Mean nearest-neighbour distance and surface energy across a set of films that contain chromium

We take 15 films that contain chromium and compare their mean nearest-neighbour distance and surface energy, calculated with CHGNet 0.3.0 using the chgnet package.

| crystal | crystal structure | film | mean nearest-neighbour distance (Å) | surface energy (J/m²) |
|---|---|---|---|---|
| CrB2(11-20) | P6/mmm | 7.4 Å | 1.868 | 1.30 |
| CrB(001) | Cmcm | 15.9 Å | 1.963 | 2.23 |
| CrF2(001) | P2_1/c | 11.8 Å | 2.022 | 0.53 |
| NbCrN(100) | P4/nmm | 4.5 Å | 2.029 | 1.73 |
| YCrO3(001) | Pnma | 7.8 Å | 2.041 | 1.13 |
| CrAg2O2(10-10) | P-3m1 | 7.6 Å | 2.081 | 0.73 |
| VCrP2(010) | Imm2 | 4.7 Å | 2.332 | 1.73 |
| NbCrP(001) | Pnma | 3.7 Å | 2.427 | 1.62 |
| CrSi2(0001) | P6_222 | 6.3 Å | 2.432 | 0.57 |
| NaCrSeS(11-20) | R3m | 3.7 Å | 2.460 | 0.24 |
| CrSe(10-10) | NiAs type | 6.5 Å | 2.604 | 0.25 |
| CrSb2(101) | I4/mcm | 8.6 Å | 2.704 | 0.15 |
| CrSb(11-20) | NiAs type | 8.0 Å | 2.712 | 0.68 |
| CrAu4(110) | I4/m | 4.6 Å | 2.720 | 0.39 |
| CrTe(10-10) | NiAs type | 3.6 Å | 2.811 | 0.36 |

Mean nearest-neighbour distance and surface energy roughly move against each other: where the mean nearest-neighbour distance is larger, the surface energy is mostly lower. Take NbCrP(001) and CrF2(001): the mean nearest-neighbour distance is larger for NbCrP(001) (2.427 Å against 2.022 Å), but the surface energy is higher (1.62 J/m² against 0.53 J/m²). Compare CrSb(11-20) with NaCrSeS(11-20) as well. The mean nearest-neighbour distance is larger for CrSb(11-20), 2.712 Å against 2.460 Å, yet the surface energy of CrSb(11-20) is higher: 0.68 J/m² against 0.24 J/m² for NaCrSeS(11-20). Same mean nearest-neighbour distance roughly, 2.022 Å for CrF2(001) and 2.029 Å for NbCrN(100), but a clear gap in surface energy, 0.53 J/m² against 1.73 J/m². CrB(001) has the highest surface energy in the table, 2.23 J/m², while CrSb2(101) has the lowest, 0.15 J/m².